**Computed net spin moments per atom of crystals of space group C2/m that contain oxygen**

Below are r2SCAN values of net spin moments per atom for 13 crystals of space group C2/m that contain oxygen, obtained with VASP. Structures were relaxed beforehand with PBE+U. The mean atomic mass requires no calculation beyond the formula.

| crystal | mean atomic mass (u) | net moment per atom (μB) |
|---|---|---|
| MnZn2Cr3O8 | 34 | 0.07 |
| Ba2CoP2O8 | 40 | 0.00 |
| RbVMo2O8 | 38 | 0.00 |
| RbNa7Co2O6 | 29 | 0.00 |
| BaLu2Ni2O7 | 60 | 0.17 |
| BaYMn2O6 | 43 | 0.70 |
| Mg2Cr3CoO8 | 28 | 0.21 |
| Li2V6O13 | 25 | 0.29 |
| K2Ti6V2O17 | 27 | 0.07 |
| V3Fe4AgO12 | 34 | 0.10 |
| Co2Ag2TeO6 | 51 | 0.00 |
| K2FeS2O6 | 27 | 0.00 |
| LuNi2O4 | 51 | 0.54 |

Sorting by net spin moment per atom reveals no consistent pattern in the mean atomic mass.